For 9 point defects in crystals that contain tellurium, the table gives the distance to the site's neighbours, substitution energy and change in volume per atom as calculated with PBE+D3(BJ) in VASP.

| crystal | crystal structure | defect | mean distance to neighbours (Å) | substitution energy (eV) | change in volume (%) |
|---|---|---|---|---|---|
| Pt3TeSe5 | P3m1 | Bi-doped, cell of 36 atoms | 2.76 | 0.3 | 1.506 |
| In4TeSe2S | P3m1 | Al-doped, cell of 32 atoms | 2.52 | −0.3 | −1.138 |
| Mo2TeSe2S | P3m1 | Sb-doped, cell of 36 atoms | 2.78 | 0.8 | −0.537 |
| Hf2TeSe3 | P3m1 | I-doped, cell of 24 atoms | 2.94 | 0.3 | 1.750 |
| Hf2SnTe6 | P-3m1 | Bi-doped, cell of 36 atoms | 3.04 | 0.3 | 0.355 |
| W3MoTe2Se6 | Pmm2 | Sb-doped, cell of 24 atoms | 2.77 | 1.2 | −0.553 |
| ZrHf2TeSe5 | P3m1 | I-doped, cell of 36 atoms | 2.92 | −0.5 | 0.120 |
| Sb4Te3Se3 | P-1 | Ge-doped, cell of 30 atoms | 2.92 | 0.1 | −2.095 |
| Sb2TeSe2 | R3m | Br-doped, +2% biaxial strain in the (0001) plane, cell of 35 atoms | 3.04 | −0.3 | −0.065 |

The substitution energy does not follow the distance to the site's neighbours in any recognisable way within this table. The substitution energy ranges from −0.5 eV for I-doped ZrHf2TeSe5 to 1.2 eV for Sb-doped W3MoTe2Se6. Similar distances to the site's neighbours, 2.76 Å and 2.77 Å, go with clearly different substitution energies in Bi-doped Pt3TeSe5 and Sb-doped W3MoTe2Se6: 0.3 eV and 1.2 eV. All defects are taken as neutral. Their energies are given for atoms exchanged with the pure elements.